Calculations with PET-MAD-S 1.6 in UPET were carried out for 10 crystals that contain sodium, and the resulting Young's modulus and elastic constant C33 are tabulated below.

| crystal | structure | Young's modulus (GPa) | C33 (GPa) |
|---|---|---|---|
| NaAgBr2 | P4/mmm | 35.64 | 63.1 |
| NaAgF2 | P4/mmm | 38.80 | 102.8 |
| NaSnIBr2 | P4/mmm | 17.69 | 44.0 |
| NaSc2AgSe4 | P4/mmm | 113.57 | 212.2 |
| NaSc2AgTe3Se | P4/mmm | 73.96 | 141.5 |
| NaAgCl2 | P4/mmm | 35.34 | 71.0 |
| NaLiTaVO6 | R3 | 120.49 | 217.8 |
| Rb2NaBiF6 | P4/mmm | 48.61 | 48.0 |
| NaCuSi | P6_3/mmc | 44.74 | 39.4 |
| NaInICl | P4/mmm | 17.88 | 47.4 |

The Young's modulus mostly increases along with the elastic constant C33. NaAgCl2 does not follow this tendency. Compared with NaCuSi, it has the higher elastic constant C33 (71.0 GPa against 39.4 GPa), but the lower Young's modulus (35.34 GPa against 44.74 GPa).